Below are calculated values of maximum shift of a host atom and density of states near the Fermi level for 10 point defects in crystals that contain zirconium. The calculations used PBE+D3(BJ) in VASP 6.6.1.

```
crystal      crystal structure                                                defect  max. shift of a host atom (Å)  DOS within 0.4 eV of the Fermi level (states/eV per atom)
ZrSe3                   P2_1/m            Se vacancy (site 2 of 3), cell of 31 atoms                           1.10                                                       0.12
ZrCl3                 P6_3/mcm                      N interstitial, cell of 25 atoms                           1.09                                                       0.13
ZrTeSe                    P3m1                     Se interstitial, cell of 28 atoms                           0.45                                                       0.36
ZrTiSe4                   P2/m  Se vacancy (next to 2 Ti and 1 Zr), cell of 23 atoms                           0.36                                                       0.35
Zr2SeS3                   P3m1      Se-on-S antisite (site 2 of 3), cell of 24 atoms                           0.24                                                       0.22
Zr2Pt3Se7S3               P3m1            Pt vacancy (site 1 of 3), cell of 44 atoms                           0.16                                                       0.35
ZrSnSe4                   P2/m                   Se-on-Sn antisite, cell of 24 atoms                           0.15                                                       0.22
Zr2Te3Se                  P3m1                     Cu interstitial, cell of 25 atoms                           0.08                                                       0.34
ZrTe2                CdI2 type                     Li interstitial, cell of 28 atoms                           0.05                                                       0.35
ZrTiSe2S2                P-3m1                    S-on-Se antisite, cell of 24 atoms                           0.04                                                       0.19
```

The highest density of states near the Fermi level here is 0.36 states/eV per atom, for the Se interstitial in ZrTeSe. The lowest is 0.12 states/eV per atom, for the Se vacancy in ZrSe3. These data show no clear trend of density of states near the Fermi level with maximum shift of a host atom. Averaged over the 3 crystals that contain tellurium, the density of states near the Fermi level is 0.35 states/eV per atom. Averaged over all others, it is 0.23 states/eV per atom.